### Ionisation energy, minimum direct gap and electron affinity of films that contain carbon

For 12 films that contain carbon, the ionisation energy, minimum direct gap and electron affinity are given in the following table. The values were obtained from calculations with PBEsol in CP2K. A different method, r2SCAN, had been used to relax the crystal structures before these calculations were made.

| crystal | crystal structure | film | ionisation energy (eV) | minimum direct gap (eV) | electron affinity (eV) |
|---|---|---|---|---|---|
| Li2CN2(100) | I4/mmm | 5.5 Å | 4.922 | 3.58 | 1.453 |
| RbSrCO3F(11-20) | P-6m2 | 7.9 Å | 5.164 | 3.50 | 1.669 |
| KSeCN(010) | Pbcm | 13.4 Å | 5.483 | 3.62 | 1.882 |
| Ba2Li2CS(11-20) | P-6m2 | 6.2 Å | 2.441 | 0.36 | 2.162 |
| BaMgC2O6(11-20) | R-3m | 5.0 Å | 6.536 | 3.91 | 2.630 |
| YCN(010) | C2/m | 7.4 Å | 2.959 | 0.42 | 2.636 |
| HfSi2C3(110) | Cmc2_1 | 5.0 Å | 3.646 | 1.08 | 2.675 |
| HfSiC2(11-20) | R3m | 8.3 Å | 3.801 | 0.85 | 3.065 |
| LiHC2O2(010) | P-1 | 9.4 Å | 6.275 | 3.02 | 3.298 |
| LiBC(11-20) | P6_3/mmc | 5.5 Å | 4.299 | 0.77 | 3.540 |
| Si2GeSnC2(100) | I-4m2 | 3.5 Å | 4.141 | 0.45 | 3.716 |
| NbSi3C4(11-20) | R3m | 6.3 Å | 4.562 | 0.27 | 4.307 |

The largest minimum direct gap in the table is found for BaMgC2O6(11-20) (3.91 eV), and the smallest minimum direct gap for NbSi3C4(11-20) (0.27 eV). In general, the ionisation energy tends to be higher where the minimum direct gap is larger. This is a tendency, not a strict rule. An exception to this tendency is formed by HfSi2C3(110) and NbSi3C4(11-20). The minimum direct gap of HfSi2C3(110) is larger (1.08 eV against 0.27 eV), yet its ionisation energy (3.646 eV) is lower than that of NbSi3C4(11-20) (4.562 eV). A mean minimum direct gap of 3.48 eV is found for the 3 crystals that contain oxygen, and one of 1.27 eV for all the others.